# Calculated density and lattice parameter a for crystals of space group I-42d that contain nitrogen

For 8 crystals of space group I-42d that contain nitrogen, density and lattice parameter a were calculated with PET-OMAD-S+D3(BJ) in UPET. The table sums up what came out. The average atomic mass needs no calculation of this kind, since the formula fixes it.

```
crystal  density (g/cm³)  mean atomic mass (u)   a (Å)
Hf2GeN4             9.41                  69.4  7.2448
Hf2SiN4             8.79                  63.0  7.1552
MgSnN2              5.20                  42.8  4.7959
InAlN2              5.64                  42.5  4.6736
Zr2SiN4             5.18                  38.1  7.1928
Ge2SiN4             5.16                  32.8  6.7156
MgGeN2              4.49                  31.2  4.6710
MgSiN2              3.20                  20.1  4.6013
```

In most cases a higher mean atomic mass goes along with a larger lattice parameter a. MgSnN2 goes against this: its mean atomic mass is higher than that of Zr2SiN4 (42.8 u against 38.1 u), yet its lattice parameter a is smaller (4.7959 Å against 7.1928 Å). The same kind of exception shows up for InAlN2 and Ge2SiN4. Although InAlN2 has the higher mean atomic mass of the two (42.5 u vs. 32.8 u), its lattice parameter a of 4.6736 Å is smaller than the 6.7156 Å of Ge2SiN4.